For 12 crystals that contain carbon, I give the mean nearest-neighbour distance, density and density of states near the Fermi level below. These are calculated values, obtained with PBE as implemented in GPAW. The column for mean atomic mass is derived from each formula, not computed.

| crystal | structure | mean nearest-neighbour distance (Å) | density (g/cm³) | DOS within 0.2 eV of the Fermi level (states/eV per atom) | mean atomic mass (u) |
|---|---|---|---|---|---|
| SiGe2C | P3m1 | 2.133 | 4.5 | 0.1 | 46.3 |
| Si2GeSnC2 | I-4m2 | 2.096 | 4.8 | 0.2 | 45.3 |
| HfNbCN | P3m1 | 2.239 | 10.7 | 0.2 | 74.4 |
| HfTaSnC | Pmm2 | 2.314 | 10.1 | 0.7 | 122.5 |
| Sc4CN3 | Pm-3m | 2.274 | 4.1 | 0.2 | 29.2 |
| NbGeSnC | P3m1 | 2.233 | 6.5 | 0.7 | 74.1 |
| Zr2SiC | Pmmn | 2.375 | 5.7 | 0.3 | 55.6 |
| Nb2TeC | Imm2 | 2.436 | 8.2 | 0.4 | 81.4 |
| TaNbVC3 | P3m1 | 2.176 | 9.5 | 0.4 | 60.1 |
| Hf2CN | R-3m | 2.297 | 13.0 | 0.2 | 95.7 |
| CaCo2CO | Fmmm | 2.005 | 4.2 | 0.5 | 37.2 |
| Hf2WC3 | I4/mmm | 2.229 | 13.5 | 0.4 | 96.1 |

Crystals with a higher mean atomic mass mostly have a higher density as well, though not in every case. Compare HfTaSnC with Hf2CN: HfTaSnC has the higher mean atomic mass (122.5 u versus 95.7 u), but a density (10.1 g/cm³) that is lower than that of Hf2CN (13.0 g/cm³). Why is HfTaSnC less dense than Hf2CN when its atoms are heavier? Its volume per atom is 20.14 Å³, against 12.22 Å³ for Hf2CN, and that larger volume is enough to outweigh the higher mass. For the 4 entries that contain hafnium, the mean density comes to 11.8 g/cm³. For the others it is 5.9 g/cm³.